The Poisson's ratio, shear modulus and elastic constant C11 of 8 crystals of space group I-43d are given below. These values come from calculations with MACE-MPA-0 in MACE.

\begin{tabular}{lrrr}
\hline
crystal & Poisson's ratio & shear modulus (GPa) & C11 (GPa) \\
\hline
Si3N4 & 0.254 & 152.77 & 383.3 \\
Ge3N4 & 0.286 & 90.08 & 253.2 \\
Sn3N4 & 0.341 & 39.65 & 136.1 \\
In4Si3O12 & 0.299 & 33.68 & 125.8 \\
La3Au3As4 & 0.347 & 24.42 & 107.5 \\
La3Pd3As4 & 0.394 & 15.86 & 91.1 \\
La4Sn3 & 0.240 & 23.58 & 82.3 \\
Zr3N4 & 0.427 & 9.93 & 66.6 \\
\hline
\end{tabular}

The elastic constant C11 and the shear modulus go roughly hand in hand here. A higher elastic constant C11 generally comes with a higher shear modulus. La3Pd3As4 and La4Sn3 run against this tendency. Although La3Pd3As4 has the higher elastic constant C11 (91.1 GPa, compared with 82.3 GPa for La4Sn3), its shear modulus of 15.86 GPa is lower than the 23.58 GPa of La4Sn3. Of the crystals in the table, 4 contain nitrogen. Their average shear modulus is 73.11 GPa. For the remaining crystals the average is 24.38 GPa.